Results for crystals that contain ruthenium: Poisson's ratio, volume per atom and Debye temperature

The following table contains the calculated Poisson's ratio, volume per atom and Debye temperature for 14 crystals that contain ruthenium. All values were obtained with PET-OMat-S in UPET.

```
crystal	structure	Poisson's ratio	volume per atom (Å³)	elastic Debye temperature (K)
Al5Co4Ru	P4/mmm	0.25	12.028	579.51
Al4NiRhRu2	Pmm2	0.25	13.190	533.87
Al6Co2NiRu3	Cmmm	0.27	12.742	533.07
Al3NiRhRu	P4mm	0.26	13.065	525.62
VIr2RuO8	Cmm2	0.31	10.765	517.07
ZnRu3N	Pm-3m	0.29	12.824	488.72
CrRuO3	R3c	0.36	10.620	486.73
NiRuSi	P-62m	0.36	12.509	401.62
NiRu3Si8	Cmmm	0.37	14.843	397.90
AgRu3	Cu3Au type	0.31	14.628	396.59
VRu	CsCl type	0.36	13.578	381.71
Ru4Ge3Pb	R3	0.34	15.867	302.09
LaAlRu	Imma	0.33	20.192	268.46
YRu3Pb2	P6/mmm	0.34	20.711	246.23
```

The Debye temperature tended to be lower where the Poisson's ratio was higher, with some exceptions. The trend was broken by NiRu3Si8 and YRu3Pb2: although the Poisson's ratio was higher for NiRu3Si8 (0.37) than for YRu3Pb2 (0.34), the Debye temperature of NiRu3Si8 was higher, at 397.90 K against 246.23 K. The 5 crystals that contain aluminium had a mean Poisson's ratio of 0.27, compared with 0.34 for the remainder.